# Crystals that contain carbon: mean nearest-neighbour distance and c-axis phonon-limited resistivity at 300 K

The table lists mean nearest-neighbour distance and c-axis phonon-limited resistivity at 300 K for 9 crystals that contain carbon, all computed with PBEsol in the unnamed plane-wave code.

| crystal | mean nearest-neighbour distance (Å) | c-axis phonon-limited resistivity at 300 K (μΩ cm) |
|---|---|---|
| Zr3C2N (P-3m1) | 2.3003 | 15.9 |
| Zr2HfC3 (I4/mmm) | 2.3145 | 16.7 |
| Zr2TaC3 (P-3m1) | 2.2745 | 17.4 |
| HfTi2CN2 (I4/mmm) | 2.1089 | 17.7 |
| HfTiCN (P3m1) | 2.1868 | 22.4 |
| Nb2CN (P-6m2) | 2.1829 | 35.2 |
| V2SnC (P6_3/mmc) | 2.2357 | 41.9 |
| Zr3C (R-3c) | 2.2842 | 67.1 |
| Nb4Al2CN (P-3m1) | 2.3326 | 128.9 |

I see no consistent link between the mean nearest-neighbour distance and the c-axis phonon-limited resistivity at 300 K in these data. Nb4Al2CN tops the table in mean nearest-neighbour distance with 2.3326 Å, while HfTi2CN2 sits at the bottom with 2.1089 Å.

Some of these crystals exist only on paper, and calculations of this kind can't show which of them can be made.